Calculated volume per atom and density for elemental crystals

Here 8 elemental crystals appear with their volume per atom and density, each computed with revPBE+D3(BJ) using VASP.

```
crystal  structure  volume per atom (Å³)  density (g/cm³)
Ga            C2/c                  17.9             6.47
C          diamond                   5.6             3.56
Ge          P4/mmm                  25.6             4.72
Cu          I4/mmm                  11.1             9.52
I             Fmmm                  36.1             5.84
Co        P6_3/mmc                  10.5             9.35
Ir             fcc                  14.0            22.77
Sn            C2/m                  26.1             7.54
```

- C shows the lowest density, 3.56 g/cm³, and Ir the highest, 22.77 g/cm³.
- The density and the volume per atom show no clear relation in this table.
- We obtain the density as mean atomic mass over volume per atom. For a mass in u and a volume in Å³, the factor 1.6605 converts the result to g/cm³.